**Calculated band gap and electron affinity for films that contain oxygen**

The band gap and electron affinity below were calculated for 9 films that contain oxygen with rSCAN, using VASP 6.6.1. Structures come from an earlier relaxation with PBEsol.

```
crystal,crystal structure,film,band gap (eV),electron affinity (eV)
Na2SO4(010),Fddd,9.8 Å,5.17,1.8
TaVO5(010),P2_1/m,9.3 Å,1.39,5.3
TiO2(100),P4_2/mnm,9.2 Å,2.76,5.4
CsRbCu2O4(010),Amm2,5.1 Å,1.25,2.0
Ba3In2O6(101),I4/mmm,12.3 Å,1.39,3.3
Bi2O3(010),P2_1/c,8.1 Å,2.75,2.6
V2Cd2O7(110),C2/m,10.9 Å,2.97,4.6
LiAlO2(11-20),R-3m,8.4 Å,4.13,2.1
GeO2(100),rutile,11.1 Å,2.69,6.2
```

The largest band gap belongs to Na2SO4(010) at 5.17 eV, the smallest band gap to CsRbCu2O4(010) at 1.25 eV. No clear trend connects electron affinity with band gap in this table.